### Results for crystals of two elements: volume per atom, minimum direct gap and maximum zone-centre phonon frequency without LO shift

Using SIESTA at the AM05 level, we calculated the volume per atom, minimum direct gap and maximum zone-centre phonon frequency without LO shift of 11 crystals of two elements. The results are tabulated below.

| crystal | structure | volume per atom (Å³) | minimum direct gap (eV) | max. phonon at Γ, no LO shift (cm⁻¹) |
|---|---|---|---|---|
| TiO2 | rutile | 10.4 | 1.81 | 794.66 |
| AlAs | wurtzite | 23.3 | 1.80 | 357.09 |
| SnBr2 | rutile | 36.7 | 1.89 | 143.76 |
| PbTe | NiAs type | 34.7 | 0.26 | 113.94 |
| InF3 | R-3c | 14.2 | 3.85 | 560.77 |
| CdS | rock salt | 19.8 | 1.91 | 139.56 |
| AlAs | Pa-3 | 21.3 | 0.30 | 348.54 |
| CdS | zinc blende | 25.3 | 1.26 | 234.13 |
| Cu2O | Pn-3m | 12.7 | 0.50 | 648.90 |
| Ga2O3 | R3m | 10.5 | 1.76 | 677.23 |
| KF | rock salt | 19.3 | 6.19 | 169.58 |

As a rule, though not in every case, the volume per atom is smaller where the maximum zone-centre phonon frequency without LO shift is higher. AlAs (wurtzite) and KF go against this tendency. AlAs (wurtzite) has the higher maximum zone-centre phonon frequency without LO shift (357.09 cm⁻¹ against 169.58 cm⁻¹), yet its volume per atom is larger (23.3 Å³ against 19.3 Å³). The comparison of CdS (zinc blende) with CdS (rock salt) also runs counter to the trend. With 234.13 cm⁻¹, CdS (zinc blende) has the higher maximum zone-centre phonon frequency without LO shift (the value for CdS (rock salt) is 139.56 cm⁻¹), but its volume per atom of 25.3 Å³ is larger than the 19.8 Å³ obtained for CdS (rock salt).